Here are calculated volume per atom and formation energy for 10 crystals of space group P2_1. The calculations were done with PBEsol in VASP. Mean atomic masses are not from the calculations but from the formulas.

```
crystal,mean atomic mass (u),volume per atom (Å³),formation energy (eV/atom)
CuAgPdSn,99.14,15.872,-0.202
TiPtSiGe,85.92,15.639,-0.605
TiGeN2O,32.90,15.367,-1.260
WMoGe2,106.26,15.157,-0.068
Ru2SiSn,87.23,15.015,-0.288
Co2As2PCl,55.69,14.364,-0.335
InCo2P,65.91,13.489,-0.219
Al2NiPt,76.93,13.309,-0.854
ScAlInN3,38.13,13.153,-1.086
Al2CoNi,42.90,11.880,-0.537
```

Of all entries, WMoGe2 has the highest formation energy, at -0.068 eV/atom, and TiGeN2O has the lowest, at -1.260 eV/atom. Where the mean atomic mass is higher, the formation energy is usually higher too. One case against the trend: for TiPtSiGe the mean atomic mass is 85.92 u and the formation energy is -0.605 eV/atom, for Co2As2PCl the mean atomic mass is 55.69 u and the formation energy is -0.335 eV/atom. The higher mean atomic mass here comes with the lower formation energy. Averaged over the 3 crystals that contain aluminium, the formation energy is -0.826 eV/atom, against -0.425 eV/atom for the rest.